**Calculated longitudinal speed of sound and bulk modulus for crystals that contain fluorine**

The table below lists longitudinal speed of sound and bulk modulus for 9 crystals that contain fluorine, all calculated with PET-OMat-S+D3(BJ) in UPET 0.3.1.

```
crystal            structure  longitudinal speed of sound (km/s)  bulk modulus (GPa)
CsF              zinc blende                                2.30                15.9
Cs2MnH3F3               Fmm2                                2.49                15.3
GaF3                    R-3c                                4.75                42.5
RbMnF3      cubic perovskite                                4.94                61.5
K2MgMnF6                C2/m                                5.38                56.1
Li2MnF6             P4_2/mnm                                5.51                56.4
Li2TiF6             P4_2/mnm                                5.72                56.2
K4MgNi3F12             Im-3m                                6.05                78.1
K4Mg3NiF12             Im-3m                                6.37                73.4
```

Crystals with a higher longitudinal speed of sound mostly have a higher bulk modulus as well, though not in every case. Li2TiF6 goes against this: its longitudinal speed of sound is higher than that of RbMnF3 (5.72 km/s against 4.94 km/s), yet its bulk modulus is lower, 56.2 GPa against 61.5 GPa. Averaged over the 3 crystals that contain potassium, the bulk modulus is 69.2 GPa, compared with 41.3 GPa for the rest. The highest bulk modulus in the table belongs to K4MgNi3F12 at 78.1 GPa, and the lowest to Cs2MnH3F3 at 15.3 GPa. Some of the crystals listed exist only on paper, and calculations of this kind do not settle whether all of them can be made.